# Band gap and maximum atomic spin moment of crystals that contain tellurium

The table below lists the band gap and maximum atomic spin moment of 9 crystals that contain tellurium, all calculated with rSCAN in VASP. The crystal structures were relaxed with PBE beforehand.

| crystal | structure | band gap (eV) | max. spin moment of an atom (μB) |
|---|---|---|---|
| NaMn2InTe4 | I-42m | 1.64 | 4.310 |
| LiMn2InTe4 | I-42m | 1.58 | 4.303 |
| Mn2InAgTe4 | I-42m | 1.37 | 4.292 |
| Mn2InCuTe4 | I-42m | 1.10 | 4.275 |
| Mn2TeSe | P-6m2 | 0.63 | 4.247 |
| Li2CrTe2 | P-4m2 | 0.00 | 3.878 |
| Li2FeTe2 | P-4m2 | 0.00 | 3.463 |
| Fe2TeSe | P-6m2 | 0.00 | 3.116 |
| Li2VTe2 | P-4m2 | 0.00 | 2.649 |

- With maximum atomic spin moment values of 4.303 μB and 4.247 μB, LiMn2InTe4 and Mn2TeSe are almost level. Their band gap is not, at 1.58 eV for LiMn2InTe4 and 0.63 eV for Mn2TeSe.
- On the whole, band gap goes up with maximum atomic spin moment: where the maximum atomic spin moment is larger, the band gap tends to be larger too.
- The 4 crystals that contain indium have a mean band gap of 1.42 eV, the others one of 0.13 eV.